All 7 crystals of space group Pm-3m that contain nitrogen in the table were run through Quantum ESPRESSO 7.5 with LDA to obtain their shear modulus and lattice parameter a.

| crystal | shear modulus (GPa) | a (Å) |
|---|---|---|
| Hf4C3N | 212 | 4.55 |
| Sc3InN | 95 | 4.37 |
| Ti4C3N | 217 | 4.24 |
| Hf4CN3 | 193 | 4.49 |
| Sc3AlN | 97 | 4.33 |
| Sc3AuN | 61 | 4.30 |
| LaSc3N | 32 | 4.54 |

Hf4C3N has the largest lattice parameter a of the set, 4.55 Å, while the smallest lattice parameter a is that of Ti4C3N, 4.24 Å. Knowing the shear modulus of a crystal here says little about its lattice parameter a.